The table lists the net spin moments per atom of 8 crystals that contain molybdenum, calculated with r2SCAN in GPAW 26.7.0. Prior to these calculations, the structures were relaxed with PBEsol. Values of the mean atomic mass were taken from the formula of each crystal rather than from the calculations.

```
crystal       structure  net moment per atom (μB)  mean atomic mass (u)
Au4Mo              C2/m                       0.0                   177
CoMoSi     half-Heusler                       0.3                    61
NiMoSi     half-Heusler                       0.6                    61
CrMoGe2S2          P2/m                       0.3                    60
AlFe2Mo          I4/mmm                       0.0                    59
MoF3               R-3c                       0.0                    38
CuMoF6              R-3                       0.1                    34
MgMoF6              R-3                       0.2                    29
```

The net spin moment per atom and the mean atomic mass did not follow each other in any evident way.